# Densities of states near the Fermi level in a set of crystals that contain silicon

In the following table I have gathered the densities of states near the Fermi level of 20 crystals that contain silicon, which were obtained from PBE calculations carried out in FLEUR. All calculations were done on structures that had previously been relaxed with PBEsol. The mean atomic mass is included for comparison, and it is obtained from the chemical formula rather than from the calculations.

```json
[
  {"crystal": "Cu6SiSn", "structure": "Pmm2", "mean atomic mass (u)": 66, "DOS within 0.2 eV of the Fermi level (states/eV per atom)": 0.244},
  {"crystal": "Pt4SiGe", "structure": "C2/m", "mean atomic mass (u)": 147, "DOS within 0.2 eV of the Fermi level (states/eV per atom)": 0.250},
  {"crystal": "ZrTiSi2", "structure": "Pmc2_1", "mean atomic mass (u)": 49, "DOS within 0.2 eV of the Fermi level (states/eV per atom)": 0.291},
  {"crystal": "Ni3PtSi4", "structure": "P4/mmm", "mean atomic mass (u)": 60, "DOS within 0.2 eV of the Fermi level (states/eV per atom)": 0.310},
  {"crystal": "MoSiN2", "structure": "R-3m", "mean atomic mass (u)": 38, "DOS within 0.2 eV of the Fermi level (states/eV per atom)": 0.318},
  {"crystal": "Ni3PtSiGe3", "structure": "Pm", "mean atomic mass (u)": 77, "DOS within 0.2 eV of the Fermi level (states/eV per atom)": 0.326},
  {"crystal": "ZrSi2", "structure": "Fddd", "mean atomic mass (u)": 49, "DOS within 0.2 eV of the Fermi level (states/eV per atom)": 0.328},
  {"crystal": "ZrSiGe", "structure": "F222", "mean atomic mass (u)": 64, "DOS within 0.2 eV of the Fermi level (states/eV per atom)": 0.334},
  {"crystal": "Pt2Si3", "structure": "P-3m1", "mean atomic mass (u)": 95, "DOS within 0.2 eV of the Fermi level (states/eV per atom)": 0.432},
  {"crystal": "ZrTaSiGe", "structure": "Pm", "mean atomic mass (u)": 93, "DOS within 0.2 eV of the Fermi level (states/eV per atom)": 0.475},
  {"crystal": "PdSiGe", "structure": "P4/nmm", "mean atomic mass (u)": 69, "DOS within 0.2 eV of the Fermi level (states/eV per atom)": 0.478},
  {"crystal": "TiVSi4", "structure": "Amm2", "mean atomic mass (u)": 35, "DOS within 0.2 eV of the Fermi level (states/eV per atom)": 0.499},
  {"crystal": "LaPt2SiGe", "structure": "Pmm2", "mean atomic mass (u)": 126, "DOS within 0.2 eV of the Fermi level (states/eV per atom)": 0.531},
  {"crystal": "Ti4Si3Ge", "structure": "P2/m", "mean atomic mass (u)": 44, "DOS within 0.2 eV of the Fermi level (states/eV per atom)": 0.535},
  {"crystal": "Ti2SiGe", "structure": "Pmmm", "mean atomic mass (u)": 49, "DOS within 0.2 eV of the Fermi level (states/eV per atom)": 0.583},
  {"crystal": "TaNbMo2Si4", "structure": "Pmmm", "mean atomic mass (u)": 72, "DOS within 0.2 eV of the Fermi level (states/eV per atom)": 0.592},
  {"crystal": "Gd2SiGe", "structure": "Amm2", "mean atomic mass (u)": 104, "DOS within 0.2 eV of the Fermi level (states/eV per atom)": 0.681},
  {"crystal": "Ti3Co3SiGe2", "structure": "P-6", "mean atomic mass (u)": 55, "DOS within 0.2 eV of the Fermi level (states/eV per atom)": 0.767},
  {"crystal": "CoNiSi", "structure": "half-Heusler", "mean atomic mass (u)": 49, "DOS within 0.2 eV of the Fermi level (states/eV per atom)": 1.474},
  {"crystal": "VRuSi", "structure": "half-Heusler", "mean atomic mass (u)": 60, "DOS within 0.2 eV of the Fermi level (states/eV per atom)": 1.479}
]
```

Of all the crystals in the table, VRuSi has the highest density of states near the Fermi level at 1.479 states/eV per atom, while Cu6SiSn has the lowest density of states near the Fermi level at 0.244 states/eV per atom. There is no clear link between the mean atomic mass and the density of states near the Fermi level in the data collected here.